## Indium-doped crystals compared by maximum atomic spin moment and gap between filled and empty levels

This table gives calculated values of the maximum atomic spin moment and gap between filled and empty levels for 8 indium-doped crystals, obtained with HSE06@PBE in GPAW. The structures used here come from an earlier relaxation with PBEsol.

| crystal | crystal structure | defect | max. spin moment of an atom (μB) | gap between filled and empty levels (eV) |
|---|---|---|---|---|
| CaMgS2 | R-3m | In-doped, cell of 28 atoms | 0.24 | 0.730 |
| CsCdBr3 | P6_3/mmc | In-doped, cell of 30 atoms | 0.23 | 0.767 |
| Cs2PdCl4 | P4/mmm | In-doped, cell of 28 atoms | 0.22 | 1.031 |
| ZrHfO4 | P2_1/m | In-doped, cell of 24 atoms | 0.28 | 1.128 |
| SrF2 | fluorite | In-doped, cell of 24 atoms | 0.34 | 1.188 |
| Hf3Si3N8 | R3 | In-doped, cell of 28 atoms | 0.20 | 1.230 |
| PbF2 | Pnma | In-doped, cell of 24 atoms | 0.31 | 1.282 |
| ZrHfN2Cl2 | – | In-doped, sheet, cell of 24 atoms | 0.23 | 1.656 |

Of the crystals listed, In-doped SrF2 has the largest maximum atomic spin moment, 0.34 μB, and In-doped Hf3Si3N8 has the smallest, 0.20 μB. The table shows no clear relation between gap between filled and empty levels and maximum atomic spin moment.